## Crystals that contain chromium: volume per atom, maximum zone-centre phonon frequency without LO shift and net spin moment per atom

The following table gives volume per atom, maximum zone-centre phonon frequency without LO shift and net spin moment per atom for 10 crystals that contain chromium. Each value is a calculated one. The method is PBEsol, and the program is VASP 6.6.1.

```
crystal         structure  volume per atom (Å³)  max. phonon at Γ, no LO shift (cm⁻¹)  net moment per atom (μB)
KCrH3    cubic perovskite                11.372                                  1095                     0.800
ZnCr2O4            spinel                10.249                                   662                     0.857
TiCrN2             P4/mmm                 8.931                                   549                     0.594
KCrO2                R-3m                11.851                                   537                     0.750
MgCr2S4            spinel                18.243                                   381                     0.857
LiCrPBr              P3m1                17.366                                   362                     0.750
Cr2SeS               P3m1                21.550                                   309                     2.000
VCrSe2              P-3m1                16.562                                   234                     1.242
CrFeSe2             P-3m1                16.102                                   217                     0.003
CrPb2              P6_422                24.546                                   107                     1.362
```

Of all crystals here, KCrH3 has the highest maximum zone-centre phonon frequency without LO shift, with 1095 cm⁻¹. At the other end is CrPb2, with 107 cm⁻¹. In most cases, a higher maximum zone-centre phonon frequency without LO shift comes with a smaller volume per atom. An exception is MgCr2S4. Its maximum zone-centre phonon frequency without LO shift of 381 cm⁻¹ is higher than the 217 cm⁻¹ of CrFeSe2. Its volume per atom of 18.243 Å³ is larger than the 16.102 Å³ of CrFeSe2. KCrH3 likewise goes against the tendency when set beside TiCrN2. Its maximum zone-centre phonon frequency without LO shift of 1095 cm⁻¹ exceeds the 549 cm⁻¹ of TiCrN2. However, the volume per atom of KCrH3 is larger: 11.372 Å³, against 8.931 Å³ for TiCrN2. Among these crystals, 3 contain selenium. Their mean maximum zone-centre phonon frequency without LO shift is 253 cm⁻¹. For the rest it is 528 cm⁻¹.